Crystals that contain sulfur: volume per atom and density of states near the Fermi level

For 10 crystals that contain sulfur we ran PBE+D3(BJ) calculations in Quantum ESPRESSO. The table shows the resulting volume per atom and density of states near the Fermi level. These results say nothing about whether each crystal can be made. A few of them exist only on paper.

| crystal | structure | volume per atom (Å³) | DOS within 0.2 eV of the Fermi level (states/eV per atom) |
|---|---|---|---|
| In2TeSeS | R3m | 25.60 | 0.26 |
| GaIn2Se2S2 | P3m1 | 25.48 | 0.44 |
| Sn2TeSeS2 | P3m1 | 25.20 | 0.24 |
| Ga2SeS2 | P-3m1 | 22.48 | 0.39 |
| Ga5Te3S2 | I4/mmm | 22.21 | 0.34 |
| GaAgSeS | R3m | 21.75 | 0.82 |
| AuSbS2 | P4mm | 21.54 | 0.23 |
| GaCuSeS | P-6m2 | 21.47 | 0.42 |
| HgS | rock salt | 20.62 | 0.45 |
| GaAgSeS | Amm2 | 20.16 | 0.21 |

The largest volume per atom in the table belongs to In2TeSeS (25.60 Å³). The smallest volume per atom belongs to GaAgSeS (Amm2) (20.16 Å³). In this table there is no clear relation between density of states near the Fermi level and volume per atom. Averaged over the 3 crystals that contain tellurium, the volume per atom is 24.34 Å³, compared with 21.93 Å³ for the rest.